This table gives calculated values of mean nearest-neighbour distance and density for 6 crystals that contain zirconium. The calculations were done with PBEsol in the unnamed code. Unlike the other columns, the mean atomic mass is simply worked out from the formula of each crystal.

```
crystal      structure  mean atomic mass (u)  mean nearest-neighbour distance (Å)  density (g/cm³)
Zr3SnO8             Cm                 43.36                                1.999            4.940
ZrSn3O8             Cm                 47.95                                1.995            5.566
ZrTi2TaSi8        Amm2                 49.38                                2.510            5.594
Zr3TiSi4Ge4       C222                 60.37                                2.642            6.126
ZrNb2Pb3O9        Cmmm                 69.51                                2.185            8.540
Zr2W2C3            R3m                 83.74                                2.181           11.182
```

The ranking by density matches the ranking by mean atomic mass exactly.

These results do not show whether each crystal can be made in practice, and some of them are known only on paper.